I have now computed formation energy, density and mean nearest-neighbour distance for 9 crystals that contain selenium with PBEsol, running the unnamed code, and the results are collected in the following table. The mean atomic mass in the table is not a calculated result. It follows directly from the formula of each crystal.

| crystal | structure | mean atomic mass (u) | formation energy (eV/atom) | density (g/cm³) | mean nearest-neighbour distance (Å) |
|---|---|---|---|---|---|
| Li2SeO4 | P2_1/c | 22 | −1.50 | 2.857 | 1.7311 |
| Zn2AlAgSe4 | I-42m | 73 | −0.61 | 5.203 | 2.4363 |
| KInSe2 | R-3m | 78 | −0.85 | 4.830 | 2.8990 |
| Cu2HgSiTeSeS2 | Cm | 78 | −0.29 | 6.021 | 2.3115 |
| Fe2TeSe | C222 | 80 | 0.15 | 6.159 | 2.3611 |
| HfSiSe4 | I4_1/amd | 87 | −0.73 | 6.008 | 2.3488 |
| Zn3Te2Se | Imm2 | 88 | −0.48 | 5.653 | 2.5061 |
| CrReSe6 | P4/m | 89 | 0.05 | 6.427 | 2.3690 |
| BiSb3Te5Se | Cm | 129 | −0.16 | 6.898 | 2.9654 |

On the whole, a higher density is mostly found in the crystals whose formation energy is higher. I note an exception in Fe2TeSe compared with BiSb3Te5Se: its formation energy is higher (0.15 eV/atom versus −0.16 eV/atom), while its density is lower (6.159 g/cm³ versus 6.898 g/cm³).